# Computed distance to the site's neighbours and substitution energy for a set of point defects in crystals that contain nitrogen

For 9 point defects in crystals that contain nitrogen, the distance to the site's neighbours and substitution energy were calculated with PET-OMAD-S, using UPET. The table collects the results.

| crystal | crystal structure | defect | mean distance to neighbours (Å) | substitution energy (eV) |
|---|---|---|---|---|
| YSc2N3 | P-3m1 | Ti-doped, cell of 36 atoms | 2.18 | -0.23 |
| Zr2TaNbN4 | Pmm2 | Ti-doped, cell of 32 atoms | 2.18 | -0.94 |
| Hf2InN | P6_3/mmc | W-doped, cell of 32 atoms | 2.22 | 2.57 |
| Sc2Al2InN5 | R3m | Zn-doped, cell of 40 atoms | 2.26 | 0.11 |
| Hf2NbN3 | P-3m1 | Sb-doped, cell of 24 atoms | 2.30 | 5.61 |
| Ta3CN2 | P-6m2 | Sb-doped, cell of 24 atoms | 2.38 | 5.55 |
| Ga2PN | P3m1 | Se-doped, cell of 36 atoms | 2.41 | -0.32 |
| ZrTiCN | R3m | Si-doped, cell of 28 atoms | 2.42 | 3.13 |
| In8As5N3 | I-4m2 | Se-doped, cell of 32 atoms | 2.69 | -0.88 |

The distance to the site's neighbours does not follow the substitution energy in any clear way within this set. Of all entries, Sb-doped Hf2NbN3 shows the highest substitution energy and Ti-doped Zr2TaNbN4 the lowest substitution energy. Each defect is neutral. Atoms removed or added are exchanged with the pure elements, and the energies refer to this exchange.